Crystals of two elements: mean nearest-neighbour distance and formation energy

This data set lists the mean nearest-neighbour distance and formation energy of 16 crystals of two elements, all calculated with PET-MAD-S 1.6 in UPET 0.3.1.

```
crystal              mean nearest-neighbour distance (Å)  formation energy (eV/atom)
ZrS2 (I4_1/amd)                                    2.545                       -1.71
LuAl2 (cubic Laves)                                2.886                       -0.51
MoC (P6_3mc)                                       2.048                        0.15
SnP (rock salt)                                    2.775                        0.00
Ba5Al9 (R-3m)                                      3.018                       -0.29
TaPd (P4/nmm)                                      2.699                       -0.37
PtSe (P4_2/m)                                      2.443                       -0.36
Al4Br7 (R-3m)                                      2.544                       -0.86
CuP2 (P2_1/c)                                      2.213                       -0.16
NbRu11 (R32)                                       2.642                       -0.05
YRh (CsCl type)                                    2.958                       -0.91
RhF3 (R-3c)                                        1.982                       -1.82
RuSi (P2_13)                                       2.377                       -0.66
Zr2Zn (I4/mmm)                                     2.919                       -0.22
TiC (P6_3/mmc)                                     2.080                       -0.78
NaCl (NiAs type)                                   2.831                       -2.04
```

Comparing the mean nearest-neighbour distance with the formation energy across the table, no clear pattern appears. MoC and TiC are a useful pair to compare. Their mean nearest-neighbour distance is nearly equal, 2.048 Å and 2.080 Å, while the formation energy differs clearly, 0.15 eV/atom and -0.78 eV/atom. MoC has the highest formation energy in this set, 0.15 eV/atom, while NaCl has the lowest, -2.04 eV/atom.